For 14 films with (010) faces, we calculated the minimum direct gap and surface energy with r2SCAN+D3(BJ), using the unnamed code. The results are collected in the table.

```
crystal         crystal structure    film  minimum direct gap (eV)  surface energy (J/m²)
AlGa2P3(010)                 Imm2  11.7 Å                    2.034                   1.04
SrAgBiSe3(010)             P2_1/m  10.4 Å                    1.683                   0.65
BaSe2(010)                   C2/c  12.0 Å                    0.974                   0.72
NbAlO4(010)                  Pbcn   5.6 Å                    4.445                   1.07
Ga2SiGeO7(010)                 Cm   8.1 Å                    3.056                   1.65
ScTaO4(010)                  P2/c  11.3 Å                    4.572                   1.25
Nb2O5(010)                   Pmmn   6.4 Å                    3.248                   0.95
Al2GaAsP2(010)               Imm2   9.8 Å                    1.502                   1.10
KNa2Cl3(010)                 Immm  14.8 Å                    5.785                   0.23
LaSbO4(010)                  Pbcn  12.9 Å                    3.496                   1.19
Ga3Sb2P(010)                 Imm2  18.7 Å                    0.690                   0.70
MgZnO2(010)                  C2/m   7.5 Å                    1.415                   2.38
Ag2GeTeS2(010)               Imm2  11.9 Å                    0.547                   0.41
SiGeO4(010)                  Cmmm   9.2 Å                    2.865                   1.62
```

With 2.38 J/m², the surface energy of MgZnO2(010) is the highest in this table. The surface energy of KNa2Cl3(010), 0.23 J/m², is the lowest. The minimum direct gap does not follow the surface energy in any clear way here. Averaged over the 7 crystals that contain oxygen, the surface energy comes to 1.44 J/m². The other crystals average 0.69 J/m².